## Oxygen vacancies: calculated maximum atomic spin moment and gap between filled and empty levels

The following table summarises the maximum atomic spin moment and gap between filled and empty levels obtained so far for 10 oxygen vacancies. Every value comes from a calculation with HSE06, run in the unnamed plane-wave code. Before these calculations, the crystal structures had been relaxed with PBEsol.

<table>
<tr><th>crystal</th><th>crystal structure</th><th>defect</th><th>max. spin moment of an atom (μB)</th><th>gap between filled and empty levels (eV)</th></tr>
<tr><td>Ba2LaNbO6</td><td>I4/m</td><td>O vacancy (6-fold site), cell of 39 atoms</td><td>0.184</td><td>0.0</td></tr>
<tr><td>Ba2ZrTiO6</td><td>Fm-3m</td><td>O vacancy, cell of 39 atoms</td><td>0.167</td><td>0.0</td></tr>
<tr><td>TiO2</td><td>P4_2/mnm</td><td>O vacancy, −1% biaxial strain in the (001) plane, cell of 47 atoms</td><td>0.277</td><td>0.0</td></tr>
<tr><td>V2Mn2O7</td><td>C2/m</td><td>O vacancy (3-fold site), cell of 32 atoms</td><td>4.000</td><td>0.2</td></tr>
<tr><td>Nb2O5</td><td>–</td><td>O vacancy (site 4 of 5), sheet, cell of 27 atoms</td><td>0.704</td><td>0.4</td></tr>
<tr><td>LaFeBi2O6</td><td>R3</td><td>O vacancy (4-fold site), cell of 29 atoms</td><td>3.899</td><td>0.4</td></tr>
<tr><td>Ba2CoO4</td><td>Pnma</td><td>O vacancy (3-fold site), cell of 27 atoms</td><td>3.033</td><td>1.2</td></tr>
<tr><td>Ca2Ti2MnO8</td><td>C2/m</td><td>O vacancy (next to 2 Ti), cell of 25 atoms</td><td>2.531</td><td>1.4</td></tr>
<tr><td>MgCoGeO4</td><td>Imma</td><td>O vacancy (next to 1 Co, 1 Ge and 2 Mg), cell of 27 atoms</td><td>2.497</td><td>2.3</td></tr>
<tr><td>Fe2TeSO8F2</td><td>C2</td><td>O vacancy (site 3 of 4), cell of 27 atoms</td><td>4.050</td><td>2.5</td></tr>
</table>

Looking across the table, the gap between filled and empty levels and the maximum atomic spin moment mostly move together, so that a larger gap between filled and empty levels usually comes with a larger maximum atomic spin moment. This tendency does not hold everywhere. The O vacancy in MgCoGeO4 has a larger gap between filled and empty levels than the O vacancy in V2Mn2O7 (2.3 eV against 0.2 eV), yet its maximum atomic spin moment of 2.497 μB is smaller than the 4.000 μB of the O vacancy in V2Mn2O7.